The table lists the density and density of states near the Fermi level of 7 crystals of space group Pm-3m, which we calculate with RPBE in Quantum ESPRESSO 7.5. The column for the mean atomic mass follows from each formula and needs no calculation.

```
crystal  mean atomic mass (u)  density (g/cm³)  DOS within 0.2 eV of the Fermi level (states/eV per atom)
V4CN3                      32              6.0                                                      0.800
Ti4CN3                     31              5.2                                                      0.377
Mn3GaN                     50              7.5                                                      0.789
As                         75              6.0                                                      0.429
GaCd3N                     84              6.8                                                      0.617
Bi                        209              9.7                                                      0.606
Sb                        122              6.6                                                      0.512
```

Crystals with a higher density mostly have a higher mean atomic mass as well. A case that does not fit is the comparison of Mn3GaN (density 7.5 g/cm³, mean atomic mass 50 u) with Sb (density 6.6 g/cm³, mean atomic mass 122 u), where the higher density is accompanied by a lower mean atomic mass. Although Sb has the heavier atoms, its density is lower than that of Mn3GaN. Each atom in Sb occupies 30.6 Å³, compared with 11.0 Å³ in Mn3GaN, and this larger volume outweighs the extra mass. Among the crystals, Bi reaches the highest density with 9.7 g/cm³, while Ti4CN3 shows the lowest density with 5.2 g/cm³.